# Sheets that contain tin: calculated layer spacing, minimum direct gap, energy above the bulk and electron affinity

Using Quantum ESPRESSO 7.5 at the PBE+D3(BJ) level, I obtained the layer spacing, minimum direct gap, energy above the bulk and electron affinity for 7 sheets that contain tin, as tabulated below.

| crystal | form | layer spacing (Å) | minimum direct gap (eV) | energy above the bulk (J/m²) | electron affinity (eV) |
|---|---|---|---|---|---|
| Na2SnH6O6 | 2 layers | 4.5599 | 3.68 | 0.5 | 2.095 |
| SnPbI4 | 3 layers | 6.9914 | 2.05 | 0.2 | 3.830 |
| Sn2BrN | 2 layers | 10.9224 | 0.54 | 0.3 | 4.898 |
| SnSe2 | 5 layers | 6.0073 | 0.83 | 0.4 | 5.319 |
| GeSn3S8 | 2 layers | 5.8063 | 1.17 | 0.3 | 5.444 |
| GeSnS4 | 2 layers | 5.7798 | 1.11 | 0.3 | 5.598 |
| SnO2 | 3 layers | 4.6008 | 2.27 | 0.3 | 6.159 |

In these data, knowing the energy above the bulk of a crystal says little about its electron affinity. In terms of electron affinity, SnO2 (6.159 eV) and Na2SnH6O6 (2.095 eV) mark the two ends of the set.